Data on distance to the site's neighbours, change in volume per atom and density of states near the Fermi level for point defects in crystals that contain silicon

The table lists distance to the site's neighbours, change in volume per atom and density of states near the Fermi level for 7 point defects in crystals that contain silicon, calculated with PBE in VASP.

| crystal | crystal structure | defect | mean distance to neighbours (Å) | change in volume (%) | DOS within 0.4 eV of the Fermi level (states/eV per atom) |
|---|---|---|---|---|---|
| TiTa2WSi4 | Pmm2 | Mo-doped, cell of 32 atoms | 2.781 | -0.38 | 0.49 |
| Pt4Si3Ge | Pm | 8.33% Zn | 2.717 | -0.10 | 0.24 |
| NbV2WSi8 | Pmmm | Ti-doped, cell of 24 atoms | 2.635 | 1.27 | 0.35 |
| VSi2 | P6_422 | 11.1% Ti | 2.618 | 1.14 | 0.45 |
| NiPtSi2 | Pmn2_1 | 12.5% Fe | 2.510 | -1.77 | 0.31 |
| SiC | Cm | Al-doped, cell of 30 atoms | 1.984 | 1.45 | 0.07 |
| Si3C | P-4m2 | 16.7% P | 1.979 | -0.64 | 0.18 |

Crystals with a higher density of states near the Fermi level tend to have a larger distance to the site's neighbours. An exception is VSi2 with 11.1% Ti: its density of states near the Fermi level is higher than that of Pt4Si3Ge with 8.33% Zn (0.45 states/eV per atom against 0.24 states/eV per atom), but its distance to the site's neighbours is smaller (2.618 Å against 2.717 Å). The density of states near the Fermi level is highest for Mo-doped TiTa2WSi4 (0.49 states/eV per atom) and lowest for Al-doped SiC (0.07 states/eV per atom).